The following table holds 9 crystals that contain antimony. For each of them the maximum zone-centre phonon frequency without LO shift and mean nearest-neighbour distance were calculated with PBEsol, and the program used was VASP 6.6.1.

```
crystal     structure  max. phonon at Γ, no LO shift (cm⁻¹)  mean nearest-neighbour distance (Å)
TaSbO4           Cmmm                                 719.0                                 2.03
Al6Sb2AsP3       P3m1                                 441.8                                 2.43
GaSbAsP          P3m1                                 378.2                                 2.49
Al4SbAs3         P3m1                                 373.7                                 2.49
NiSb        NiAs type                                 264.1                                 2.57
Al4InSb5          R3m                                 322.9                                 2.68
Ge2BiSbTe5         Cm                                 161.0                                 2.86
Zr2AlSb3        P-4m2                                 291.4                                 2.89
K2Hg2SbP        P-6m2                                 179.5                                 2.96
```

Of all the crystals in the table, K2Hg2SbP has the largest mean nearest-neighbour distance, 2.96 Å, and TaSbO4 the smallest, 2.03 Å. Crystals with a larger mean nearest-neighbour distance mostly have a lower maximum zone-centre phonon frequency without LO shift. One exception: Al4InSb5 has a larger mean nearest-neighbour distance than NiSb (2.68 Å against 2.57 Å), while its maximum zone-centre phonon frequency without LO shift is higher (322.9 cm⁻¹ against 264.1 cm⁻¹).